## Films with (100) faces: electron affinity, ionisation energy and minimum direct gap

Calculated electron affinity, ionisation energy and minimum direct gap of 16 films with (100) faces. Method PBEsol, program Quantum ESPRESSO.

```
crystal           crystal structure                    film  electron affinity (eV)  ionisation energy (eV)  minimum direct gap (eV)
TiSiO4(100)                  Pmn2_1                   8.4 Å                    3.98                    6.22                      2.2
SiGeSn(100)                    C2/m         6.2 Å, H-capped                    3.69                    4.68                      1.0
Al2Ga3As2P3(100)               Imm2                   5.9 Å                    5.09                    5.32                      0.6
KHF2(100)                    I4/mcm                   8.4 Å                    1.42                    8.25                      6.8
Sr2ZrTiO6(100)                 I4/m                  11.2 Å                    3.16                    6.18                      3.0
AlGa4As5(100)                   I-4                  18.0 Å                    4.04                    4.95                      1.0
Sc3InN4(100)                 I4/mmm                   6.8 Å                    2.74                    4.03                      1.3
Zn3Se2S(100)                 Cmc2_1                  11.7 Å                    3.78                    5.88                      2.1
InHO2(100)                   Pmn2_1                   4.9 Å                    4.57                    6.12                      1.6
Y10S2O13(100)                     –  11 Å, S at the surface                    3.18                    5.39                      2.2
ScInO3(100)                    C2/m                  17.2 Å                    4.10                    6.21                      2.2
CsHF2(100)                   I4/mcm                  12.2 Å                    1.17                    7.57                      6.4
CsPbBr3(100)                 I4/mcm                  16.2 Å                    3.68                    5.78                      2.1
GaInSb2(100)                 Pmn2_1                   8.9 Å                    3.84                    4.80                      1.2
Mg2Ge3O8(100)                  C2/m                   9.7 Å                    2.26                    5.53                      3.5
Sc2InN3(100)                   C2/m                  13.6 Å                    3.39                    4.13                      0.9
```

The largest minimum direct gap belongs to KHF2(100) at 6.8 eV, the smallest minimum direct gap to Al2Ga3As2P3(100) at 0.6 eV. Where ionisation energy is higher, minimum direct gap is mostly larger as well. Al2Ga3As2P3(100) and Sc3InN4(100) go against this. Al2Ga3As2P3(100) has the higher ionisation energy (5.32 eV against 4.03 eV) but a smaller minimum direct gap (0.6 eV against 1.3 eV). 3 crystals contain hydrogen. Their mean minimum direct gap is 4.9 eV, that of the others 1.8 eV.